# Crystals of two elements compared by density of states near the Fermi level and Fermi velocity

Each row is one of 13 crystals of two elements, with its calculated density of states near the Fermi level and Fermi velocity. The method was PBEsol+D3(BJ), and the program was GPAW. Before these calculations, each structure was relaxed with PBEsol.

```
crystal     structure  DOS within 0.2 eV of the Fermi level (states/eV per atom)  mean Fermi velocity (×10⁵ m/s)
AlSb        NiAs type                                                        0.4                            8.16
MgHg        CsCl type                                                        0.3                           14.34
Li3Sb          P4/mmm                                                        0.5                            5.54
CuS          P4_2/mmc                                                        0.4                            6.44
ZnTe        rock salt                                                        0.5                            6.53
LiC         rock salt                                                        0.6                            5.54
MgAg        CsCl type                                                        0.3                           12.81
Ag3Sb            Pmm2                                                        0.3                            9.30
Mg3Bi      Cu3Au type                                                        0.4                           10.31
LiC       zinc blende                                                        1.1                            3.66
SrMg        CsCl type                                                        0.9                            4.78
InSb            I-4m2                                                        0.4                           12.07
Al2Cu    antifluorite                                                        0.3                           11.83
```

The Fermi velocity of MgHg is the highest here, at 14.34 ×10⁵ m/s. That of LiC (zinc blende) is the lowest, at 3.66 ×10⁵ m/s. Where the density of states near the Fermi level is higher, the Fermi velocity is mostly lower. Compare InSb with Ag3Sb. The density of states near the Fermi level is 0.4 states/eV per atom for InSb and 0.3 states/eV per atom for Ag3Sb. The Fermi velocity is 12.07 ×10⁵ m/s and 9.30 ×10⁵ m/s. So InSb has the higher density of states near the Fermi level and yet the higher Fermi velocity. The 3 crystals that contain lithium have a mean Fermi velocity of 4.91 ×10⁵ m/s. The others average 9.66 ×10⁵ m/s.